# Crystals of space group P4_2/mnm that contain oxygen and their lattice parameter c, density and minimum optical phonon frequency

We calculated the lattice parameter c, density and minimum optical phonon frequency of 6 crystals of space group P4_2/mnm that contain oxygen with PBEsol, using GPAW, and collected the results in the table. You can get the mean atomic mass from the formula alone, without any calculation of the crystal.

```
crystal  c (Å)  density (g/cm³)  mean atomic mass (u)  min. optical phonon at Γ (cm⁻¹)
CdO      3.624             6.36                  64.2                            29.62
ZrO2     3.233             5.40                  41.1                           111.49
SnO2     3.206             6.89                  50.2                           103.71
TiO2     2.947             4.26                  26.6                            89.42
GeO2     2.893             6.11                  34.9                           141.95
WO2      2.672            10.92                  71.9                           136.87
```

GeO2 has the highest minimum optical phonon frequency, 141.95 cm⁻¹, and CdO the lowest, 29.62 cm⁻¹. As a rule, the larger the lattice parameter c, the lower the minimum optical phonon frequency, though not without exceptions. An exception is ZrO2: its lattice parameter c is larger than that of TiO2 (3.233 Å against 2.947 Å), yet its minimum optical phonon frequency is higher (111.49 cm⁻¹ against 89.42 cm⁻¹).